All values below are calculated results, not measurements: Young's modulus, volume per atom and Poisson's ratio of 14 crystals that contain aluminium, obtained with LDA using GPAW.

| crystal | structure | Young's modulus (GPa) | volume per atom (Å³) | Poisson's ratio |
|---|---|---|---|---|
| AlN | zinc blende | 310 | 10.29 | 0.257 |
| AlBAs2 | R3m | 154 | 17.72 | 0.232 |
| ScAlCu2 | Heusler | 151 | 13.90 | 0.306 |
| AlGaBAs3 | P3m1 | 130 | 19.30 | 0.253 |
| AlP | wurtzite | 117 | 20.09 | 0.284 |
| Al3AsP2 | P3m1 | 115 | 20.83 | 0.275 |
| AlAs | Pa-3 | 113 | 20.48 | 0.250 |
| Al2AsP | P-4m2 | 113 | 21.20 | 0.274 |
| Al3Rh | P-6m2 | 88 | 14.86 | 0.371 |
| Al2CuAgS4 | I-4 | 81 | 18.82 | 0.351 |
| AlIn2SbAs2 | P3m1 | 71 | 27.46 | 0.299 |
| Al2CdSe4 | I-4 | 56 | 24.32 | 0.273 |
| AlInCdSe4 | I-4 | 52 | 25.35 | 0.275 |
| AlInBi2 | P-4m2 | 49 | 33.59 | 0.310 |

Crystals with a higher Young's modulus tend to have a smaller volume per atom, though not without exceptions. AlP goes against this: its Young's modulus is higher than that of Al3Rh (117 GPa against 88 GPa), yet its volume per atom is larger (20.09 Å³ against 14.86 Å³).

A further exception is Al3AsP2 against Al2CuAgS4. Al3AsP2 has 115 GPa for Young's modulus and Al2CuAgS4 has 81 GPa, so Al3AsP2 has the higher Young's modulus, while the volume per atom of Al3AsP2 (20.83 Å³) is larger than that of Al2CuAgS4 (18.82 Å³). The volume per atom of AlInBi2 is the largest in the set (33.59 Å³), and that of AlN is the smallest (10.29 Å³). For the 3 entries that contain indium, the average volume per atom comes to 28.80 Å³, and for the remainder to 18.35 Å³.